**Selected crystals of four elements and their calculated maximum atomic spin moment and volume per atom**

This table gives calculated values of the maximum atomic spin moment and volume per atom for 8 crystals of four elements. The calculations used PBE+U and were carried out in VASP 6.6.1. The mean atomic mass requires no calculation of the crystal, since it is fixed by the chemical formula.

```
crystal      structure  max. spin moment of an atom (μB)  mean atomic mass (u)  volume per atom (Å³)
LiVC2O6            R-3                               1.9                 17.79                   9.7
Li6MnCr2F18      P-3m1                               3.0                 20.09                  10.8
Li2MnCoO4         P2/c                               3.1                 23.97                   9.1
Fe2HgN2O8         Fddd                               3.7                 36.02                  11.5
TaVMn3O9          P2_1                               4.4                 38.62                  11.4
FeNiAg2O4         C2/c                               4.2                 49.28                  11.5
TiTlFeO4          Pnma                               4.3                 53.16                  13.2
Li2LaGdSi3        Cmcm                               6.9                 56.33                  19.8
```

Of all the entries, Li2LaGdSi3 shows the largest volume per atom (19.8 Å³), while Li2MnCoO4 shows the smallest volume per atom (9.1 Å³). Crystals with a higher mean atomic mass generally have a larger volume per atom as well, although the relation is not strict. Li2MnCoO4 and LiVC2O6 do not follow the tendency. The mean atomic mass is 23.97 u for Li2MnCoO4 and 17.79 u for LiVC2O6, so higher for Li2MnCoO4, while the volume per atom of Li2MnCoO4 (9.1 Å³) is smaller than that of LiVC2O6 (9.7 Å³). It should be recognized that such calculations cannot determine whether every crystal listed can actually be prepared. Several are known only from theory.